# Films with (100) faces: minimum direct gap, surface energy and mean nearest-neighbour distance

The table lists the minimum direct gap, surface energy and mean nearest-neighbour distance of 8 films with (100) faces, calculated with PBEsol in the unnamed code.

| crystal | crystal structure | film | minimum direct gap (eV) | surface energy (J/m²) | mean nearest-neighbour distance (Å) |
|---|---|---|---|---|---|
| GeSn4Te5(100) | I4 | 4.9 Å | 0.24 | 0.3 | 2.82 |
| AlGaInSb3(100) | Imm2 | 8.9 Å | 0.61 | 0.5 | 2.68 |
| Sr2ZnCu2S2O2(100) | I4/mmm | 7.9 Å | 0.82 | 0.8 | 2.22 |
| Al2In2S5O(100) | C2 | 4.5 Å | 1.04 | 0.5 | 2.26 |
| BeAg2SnS4(100) | I-4 | 8.4 Å | 1.31 | 0.8 | 2.20 |
| Zn5Se2S3(100) | C2 | 8.6 Å | 1.51 | 0.9 | 2.26 |
| TiWO5(100) | Pmn2_1 | 7.6 Å | 2.34 | 0.5 | 1.78 |
| TaZn2N3(100) | Cmc2_1 | 14.6 Å | 2.35 | 1.1 | 1.94 |

The minimum direct gap ranges from 0.24 eV for GeSn4Te5(100) to 2.35 eV for TaZn2N3(100). In general, the mean nearest-neighbour distance is smaller where the minimum direct gap is larger. An exception is Zn5Se2S3(100): its minimum direct gap is larger than that of Sr2ZnCu2S2O2(100) (1.51 eV against 0.82 eV), yet its mean nearest-neighbour distance is larger (2.26 Å against 2.22 Å).